Films with (001) faces, with ionisation energy, electron affinity and minimum direct gap

Here are 7 films with (001) faces. The ionisation energy, electron affinity and minimum direct gap in each row come from revTPSS calculations run in VASP. The crystal structures were relaxed beforehand with r2SCAN, a different method from the one used here.

```
crystal      crystal structure    film  ionisation energy (eV)  electron affinity (eV)  minimum direct gap (eV)
NaIO4(001)              I4_1/a   8.8 Å                    8.34                     5.7                    2.630
CaMoO4(001)             I4_1/a  11.3 Å                    7.37                     3.9                    3.468
SnO2(001)             P4_2/mnm   6.4 Å                    6.82                     5.8                    1.009
Ag4WO4(001)             I4/mmm   4.8 Å                    5.15                     3.7                    1.420
AlSiP3(001)               Pnma  12.1 Å                    5.19                     4.6                    0.772
InI(001)                  Cmcm  11.7 Å                    5.30                     3.5                    1.843
PtSbAs(001)              P2_13   6.2 Å                    4.85                     4.5                    0.382
```

The minimum direct gap ranges from 0.382 eV for PtSbAs(001) up to 3.468 eV for CaMoO4(001). Crystals with a higher ionisation energy mostly have a larger minimum direct gap too. CaMoO4(001) and NaIO4(001) are one counterexample. The ionisation energy of NaIO4(001) (8.34 eV) is higher than that of CaMoO4(001) (7.37 eV), but the minimum direct gap of NaIO4(001) (2.630 eV) is smaller than that of CaMoO4(001) (3.468 eV). Averaged over the 4 crystals that contain oxygen, the minimum direct gap is 2.132 eV. Over the remaining ones it is 0.999 eV.